Computed density, transverse speed of sound and shear modulus of crystals that contain scandium

I computed density, transverse speed of sound and shear modulus for 6 crystals that contain scandium with MACE-MPA-0, using MACE 0.3.16. The results are in the table.

| crystal | density (g/cm³) | transverse speed of sound (km/s) | shear modulus (GPa) |
|---|---|---|---|
| Sc4AlIn3N8 (Pm) | 5.9 | 4.33 | 110.38 |
| ScAlO3 (R3c) | 4.0 | 5.09 | 102.81 |
| LuSc5Ta2O14 (C2) | 6.2 | 3.63 | 81.64 |
| Sc2SiGeO7 (Cm) | 3.7 | 4.02 | 59.84 |
| Sc2ZrAs2SeS (Pmmm) | 4.8 | 3.14 | 46.85 |
| ScBS2O (Cc) | 3.0 | 3.79 | 43.14 |

Where the transverse speed of sound is higher, the shear modulus is mostly higher as well. Compare ScAlO3 and Sc4AlIn3N8. The transverse speed of sound of ScAlO3 is higher (5.09 km/s against 4.33 km/s), but its shear modulus, 102.81 GPa, is lower than that of Sc4AlIn3N8, 110.38 GPa. The transverse speed of sound ranges from 3.14 km/s for Sc2ZrAs2SeS to 5.09 km/s for ScAlO3.